Table of minimum direct gaps for crystals that contain tin

The table lists the minimum direct gaps of 10 crystals that contain tin, calculated with WC in PySCF 2.15.1. Before these calculations, each structure was relaxed with r2SCAN. Mean atomic masses are taken from the formula and were not calculated.

| crystal | mean atomic mass (u) | minimum direct gap (eV) |
|---|---|---|
| Si3SnO8 (Cmmm) | 27.6 | 3.3 |
| CsSnBrCl2 (P4/mmm) | 80.5 | 0.4 |
| BaAg2SnS4 (I222) | 75.0 | 0.9 |
| ZrSnPb2O6 (Amm2) | 72.0 | 2.2 |
| SnS2 (Fd-3m) | 60.9 | 1.3 |
| HfSnO3 (cubic perovskite) | 69.0 | 1.7 |
| SiSn (I2_12_12_1) | 73.4 | 0.2 |
| HfSnO3 (R3m) | 69.0 | 2.6 |
| SnS (Pnma) | 75.4 | 1.0 |
| Ba2ZrSnO6 (Fm-3m) | 58.1 | 4.1 |

The minimum direct gap is largest for Ba2ZrSnO6 (4.1 eV) and smallest for SiSn (0.2 eV). The mean atomic mass tends to be lower where the minimum direct gap is larger. ZrSnPb2O6 runs against this: its minimum direct gap is larger than that of SnS2 (2.2 eV against 1.3 eV), but its mean atomic mass is higher (72.0 u against 60.9 u). The tendency also fails for SnS and SiSn. Although the minimum direct gap of SnS is larger (1.0 eV against 0.2 eV), its mean atomic mass is higher (75.4 u against 73.4 u for SiSn). That a crystal appears here does not mean it can be made. Some exist only on paper, and these calculations do not decide the question.